# Substitution energy, change in volume per atom and distance to the site's neighbours of lanthanum-doped crystals from calculation

For 6 lanthanum-doped crystals I calculated the substitution energy, change in volume per atom and distance to the site's neighbours with PBEsol, running the calculations in the unnamed plane-wave code. The results are in the table that follows.

<table>
<tr><th>crystal</th><th>crystal structure</th><th>defect</th><th>substitution energy (eV)</th><th>change in volume (%)</th><th>mean distance to neighbours (Å)</th></tr>
<tr><td>MnZnO3</td><td>R32</td><td>La-doped, cell of 40 atoms</td><td>−2.3</td><td>4.6</td><td>2.41</td></tr>
<tr><td>YN</td><td>rock salt</td><td>La-doped, cell of 54 atoms</td><td>1.4</td><td>1.0</td><td>2.51</td></tr>
<tr><td>Sc2O3</td><td>C2/m</td><td>La-doped, cell of 30 atoms</td><td>1.7</td><td>4.3</td><td>2.37</td></tr>
<tr><td>ZrSiC2</td><td>P6_3mc</td><td>La-doped, cell of 32 atoms</td><td>2.7</td><td>2.0</td><td>2.34</td></tr>
<tr><td>MoO3</td><td>P2_1/c</td><td>La-doped, cell of 32 atoms</td><td>3.0</td><td>9.0</td><td>2.34</td></tr>
<tr><td>ZrO2</td><td>I4_1/amd</td><td>La-doped, cell of 54 atoms</td><td>3.8</td><td>2.1</td><td>2.31</td></tr>
</table>

Of all the crystals here, La-doped ZrO2 has the highest substitution energy (3.8 eV), while La-doped MnZnO3 has the lowest (−2.3 eV). On the whole, the substitution energy is lower where the distance to the site's neighbours is larger, though not in every case. La-doped YN and La-doped MnZnO3 go against this: with 2.51 Å against 2.41 Å, La-doped YN has the larger distance to the site's neighbours, while its substitution energy (1.4 eV) is higher than that of La-doped MnZnO3 (−2.3 eV). The defect energies assume that atoms are exchanged with the pure elements, and the defects carry no charge.